Take 6 crystals of four elements. Their band gap and maximum zone-centre phonon frequency without LO shift were worked out with PBEsol in VASP, and that is what the table shows.

```
crystal,structure,band gap (eV),"max. phonon at Γ, no LO shift (cm⁻¹)"
Na2Cu2TeSe,P4mm,0.183,180.88
ScCdSbS,R3m,0.274,341.45
ScAlAsP,Pmm2,0.743,366.43
AlBSbAs,P3m1,0.000,539.01
MgGeSbN,P3m1,0.000,646.62
ScGa2InN4,P4mm,0.677,698.86
```

Sorting by maximum zone-centre phonon frequency without LO shift leaves the band gaps scattered, so for this set there is no clear link between them.